Here you find 7 bromine vacancies in crystals that contain bromine, each with its maximum atomic spin moment, gap between filled and empty levels and defect formation energy. These numbers come from PBEsol calculations run in Quantum ESPRESSO.

```
crystal	crystal structure	defect	max. spin moment of an atom (μB)	gap between filled and empty levels (eV)	defect formation energy (eV)
K2BrCl	P4/mmm	Br vacancy, cell of 31 atoms	0.0	0.19	4.21
Cs3I2Br	Cmmm	Br vacancy, cell of 23 atoms	0.0	0.02	4.11
CaBrF	P4/nmm	Br vacancy, cell of 23 atoms	0.0	0.20	4.23
Mg2AsBr	R3m	Br vacancy, cell of 27 atoms	0.0	0.00	3.79
Na2ZnBr4	Pnma	Br vacancy (site 1 of 3), cell of 27 atoms	0.2	0.45	3.46
Cs2YAgBr6	Fm-3m	Br vacancy, cell of 29 atoms	0.2	0.30	3.49
KH2Br3O	Pc	Br vacancy (site 3 of 3), cell of 27 atoms	0.3	0.76	1.17
```

Crystals with a larger gap between filled and empty levels mostly have a larger maximum atomic spin moment as well. The Br vacancy in KH2Br3O has the largest gap between filled and empty levels of all entries (0.76 eV), while the Br vacancy in Mg2AsBr has the smallest (0.00 eV).

We treat neutral defects only, with energies for atoms exchanged with the pure elements.